Crystals of three elements and their calculated bulk modulus, Debye temperature and Young's modulus

For 13 crystals of three elements, the bulk modulus, Debye temperature and Young's modulus given below were calculated at the SevenNet-l3i5 level using SevenNet. The mean atomic mass is not a calculated result but follows directly from the chemical formula.

| crystal | bulk modulus (GPa) | mean atomic mass (u) | elastic Debye temperature (K) | Young's modulus (GPa) |
|---|---|---|---|---|
| Pb2TeS (P4/mmm) | 40.1 | 143.51 | 170.0 | 50.9 |
| ZnHgS2 (P3m1) | 56.6 | 82.52 | 209.8 | 50.7 |
| LaNiPt4 (Cmmm) | 162.7 | 162.99 | 245.0 | 148.7 |
| NbSe2F (P4/mmm) | 75.3 | 67.46 | 261.2 | 62.2 |
| ZnCdO2 (P3m1) | 109.8 | 52.45 | 286.5 | 71.7 |
| ZrGeN2 (R-3m) | 186.4 | 47.97 | 300.1 | 75.4 |
| Ga4P3N (P-43m) | 85.7 | 48.23 | 340.4 | 84.5 |
| NbSeF2 (P4/mmm) | 97.6 | 52.47 | 376.2 | 105.3 |
| ScAlP2 (P4/mmm) | 96.6 | 33.47 | 414.8 | 88.4 |
| Zn3CdO4 (Pm-3m) | 159.6 | 46.57 | 418.8 | 145.8 |
| Co3Ni3Cu2 (P4mm) | 211.7 | 60.00 | 449.0 | 215.1 |
| NbAlO4 (I-4m2) | 170.3 | 30.65 | 538.6 | 155.6 |
| Zr3HfN4 (Pm-3m) | 248.5 | 63.52 | 540.2 | 313.4 |

Of all entries, the bulk modulus is highest for Zr3HfN4, at 248.5 GPa, and lowest for Pb2TeS, at 40.1 GPa. The table shows a tendency for Young's modulus and bulk modulus to increase together: where the Young's modulus is higher, the bulk modulus is mostly higher. The tendency does not hold for NbSeF2 and ZrGeN2. Although NbSeF2 has a higher Young's modulus (105.3 GPa, against 75.4 GPa for ZrGeN2), its bulk modulus of 97.6 GPa is lower than the 186.4 GPa of ZrGeN2. Of the crystals listed, 3 contain nitrogen. Their mean bulk modulus is 173.5 GPa, while that of the others is 118.0 GPa.